### Calculated longitudinal speed of sound and transverse speed of sound for crystals of space group P3m1 that contain phosphorus

Here are 20 crystals of space group P3m1 that contain phosphorus with their longitudinal speed of sound and transverse speed of sound. The values were calculated with r2SCAN, using the unnamed code. The mean atomic mass is not a result of the calculations. It follows directly from the formula.

```
crystal    longitudinal speed of sound (km/s)  mean atomic mass (u)  transverse speed of sound (km/s)
In4SbAs2P                               4.088                    95                               2.2
TaWMoP3                                 6.341                    92                               3.7
In2AsP                                  4.517                    84                               2.5
In3AsPN                                 4.491                    77                               2.3
GaIn5SbP5                               4.641                    77                               2.5
WPN                                     6.733                    76                               3.9
Ga4SbAs2P                               4.944                    73                               2.9
Ga2InAs2P                               4.945                    73                               2.8
TaVMoP3                                 6.907                    70                               4.1
AlIn2AsP2                               5.209                    66                               2.9
AlInAsP                                 5.343                    62                               3.0
Ga2AsP                                  5.616                    61                               3.3
AlIn3P3N                                5.392                    60                               2.9
Al2InAs2P                               5.596                    58                               3.2
Ga3InP4                                 5.814                    56                               3.4
Y3Sc2InP6                               6.200                    55                               3.5
Al3As2P                                 6.609                    44                               3.8
Al2AsP                                  6.888                    40                               3.9
AlB2SbP2                                7.500                    39                               4.6
Al3PN2                                  9.010                    23                               5.0
```

Of the crystals in the table, Al3PN2 has the highest transverse speed of sound (5.0 km/s) and In4SbAs2P the lowest transverse speed of sound (2.2 km/s). On the whole, the transverse speed of sound goes up with the longitudinal speed of sound: where the longitudinal speed of sound is higher, the transverse speed of sound is mostly higher too.

Compare Ga2InAs2P with Ga4SbAs2P: the longitudinal speed of sound is 4.945 km/s for Ga2InAs2P and 4.944 km/s for Ga4SbAs2P, so Ga2InAs2P has the higher longitudinal speed of sound. Even so, its transverse speed of sound of 2.8 km/s is lower than the 2.9 km/s of Ga4SbAs2P. If you separate out the 11 crystals that contain indium, their mean transverse speed of sound is 2.8 km/s, compared with 3.9 km/s for the rest. Take Al2AsP 3.9 km/s, Ga2AsP 3.3 km/s, In2AsP 2.5 km/s. Only one element is replaced each time, by the next one down the same group, and the transverse speed of sound goes down at each step.